Calculated density of states near the Fermi level, maximum shift of a host atom and defect formation energy for point defects in crystals that contain silicon

Below you'll find density of states near the Fermi level, maximum shift of a host atom and defect formation energy for 7 point defects in crystals that contain silicon. These are calculated values (PBE, run in the unnamed plane-wave code).

```
crystal      crystal structure                               defect  DOS within 0.4 eV of the Fermi level (states/eV per atom)  max. shift of a host atom (Å)  defect formation energy (eV)
Ni4Si3Ge                    Pm  Si-on-Ge antisite, cell of 32 atoms                                                        0.3                           0.06                         -0.44
Ni3PtSi2Ge2                 Pm    Pt interstitial, cell of 33 atoms                                                        0.3                           2.46                          0.40
Co2NiSi6                I4/mmm     H interstitial, cell of 37 atoms                                                        0.2                           0.11                          0.96
SiGe2Pb                    R3m    Ge interstitial, cell of 29 atoms                                                        0.3                           2.61                          1.25
Hf2Si2PI                  P4mm          P vacancy, cell of 23 atoms                                                        0.4                           0.15                          2.09
LaNiSi                  I4_1md    La interstitial, cell of 31 atoms                                                        0.7                           0.53                          2.55
HfTiSi2                 P2_1/m    Hf interstitial, cell of 33 atoms                                                        0.4                           2.98                          4.66
```

The defect formation energy ranges from -0.44 eV for the Si-on-Ge antisite in Ni4Si3Ge up to 4.66 eV for the Hf interstitial in HfTiSi2. Going up in defect formation energy, the density of states near the Fermi level mostly goes up as well: a higher defect formation energy tends to come with a higher density of states near the Fermi level. The H interstitial in Co2NiSi6 doesn't fit that tendency. Its defect formation energy is higher than that of the Si-on-Ge antisite in Ni4Si3Ge (0.96 eV against -0.44 eV), yet its density of states near the Fermi level is lower (0.2 states/eV per atom against 0.3 states/eV per atom). The mean defect formation energy is 0.40 eV among the 3 crystals that contain germanium and 2.56 eV among the remaining ones. The defects are neutral, and their energies refer to atoms exchanged with the pure elements.